# Crystals of space group P2_1: effective hole mass, lattice parameter b, lattice parameter a and density

This table covers 7 crystals of space group P2_1. The effective hole mass, lattice parameter b, lattice parameter a and density shown for each were calculated with LDA, with VASP as the code.

```
crystal    hole mass (mₑ)  b (Å)   a (Å)  density (g/cm³)
SiGeO4              2.463   4.92  4.8930            3.300
Mg2SiGeN4           1.570   5.04  5.3548            3.891
AlGaInN3            0.495   5.24  5.6185            5.868
ZrHfTeSO2           0.560   5.77  5.7472            7.896
Hf2TeSO2            0.541   5.75  5.7599            9.500
Zr2TeSO2            0.583   5.79  5.8100            6.322
ScGaInN3            3.543   5.31  5.8625            5.684
```

Looking at the density, Hf2TeSO2 comes out on top with 9.500 g/cm³, and SiGeO4 comes last with 3.300 g/cm³. Broadly speaking, the crystals whose density is higher are also the ones whose lattice parameter b is larger.

For Hf2TeSO2 against Zr2TeSO2 it works the other way: the higher density belongs to Hf2TeSO2 (9.500 g/cm³ against 6.322 g/cm³), but the lattice parameter b of Hf2TeSO2 is smaller (5.75 Å against 5.79 Å). If we take only the 3 crystals that contain sulfur, the mean density is 7.906 g/cm³. For the rest it is 4.686 g/cm³.